**Sheets that contain tellurium, calculated work function and layer spacing**

All values in this table were calculated with LDA, using CP2K 2026.2. It covers the work function and layer spacing of 11 sheets that contain tellurium.

```
crystal,form,work function (eV),layer spacing (Å)
CrTe2,2 layers,5.26,6.013
ZrTiTe4,3 layers,5.15,6.525
SiTe2,5 layers,5.05,6.628
VTe2,"turned 180°, Te over V",5.29,6.744
TiTeSe,"turned 180°, Se over Te",5.07,6.904
ZrTe5,3 layers,4.69,7.209
TiTe2,"parallel, Te over Te",5.09,7.298
ZrTiPTe2,2 layers,5.29,9.486
InSbTe3,2 layers,5.26,9.784
Tl2GePbTe2,2 layers,5.05,12.147
In3Te4,2 layers,5.14,13.288
```

TiTeSe and Tl2GePbTe2 had nearly the same work function (5.07 eV and 5.05 eV) but clearly different layer spacing: 6.904 Å against 12.147 Å. The work function and the layer spacing appeared unrelated for this set.